### Crystals that contain gallium: density and volume per atom

Calculated values (SevenNet-l3i5, SevenNet) of the density and volume per atom are listed for 10 crystals that contain gallium. Unlike the other columns, the mean atomic mass is not a result of the calculations but of the formula.

| crystal | mean atomic mass (u) | density (g/cm³) | volume per atom (Å³) |
|---|---|---|---|
| Ga2Si2O7 (C2/m) | 27.96 | 4.325 | 10.735 |
| La2TiGaS6 (Fm-3m) | 58.78 | 4.593 | 21.248 |
| AlGaInAs3 (Cm) | 72.72 | 4.715 | 25.611 |
| AlGa2SbAs2 (I-4m2) | 73.01 | 4.735 | 25.605 |
| Ga3InSb2P2 (Fmm2) | 78.68 | 4.945 | 26.423 |
| Ga5InSb3P3 (Cm) | 76.80 | 4.954 | 25.745 |
| AlGa5N6 (P31m) | 38.30 | 5.512 | 11.540 |
| Ga2O3 (C2/m) | 37.49 | 5.681 | 10.958 |
| Ga5InN6 (Cm) | 45.62 | 6.110 | 12.398 |
| GaInTe2 (P4/mmm) | 109.94 | 6.280 | 29.067 |

GaInTe2 has the largest volume per atom in the table, 29.067 Å³, and Ga2Si2O7 the smallest, 10.735 Å³. The mean atomic mass tends to be higher where the volume per atom is larger. This does not hold for AlGaInAs3 and AlGa2SbAs2. The volume per atom of AlGaInAs3, 25.611 Å³, exceeds the 25.605 Å³ of AlGa2SbAs2, but the mean atomic mass of AlGaInAs3 is lower: 72.72 u against 73.01 u. For the 3 crystals that contain antimony, the volume per atom averages 25.924 Å³. For the remaining crystals it averages 17.365 Å³.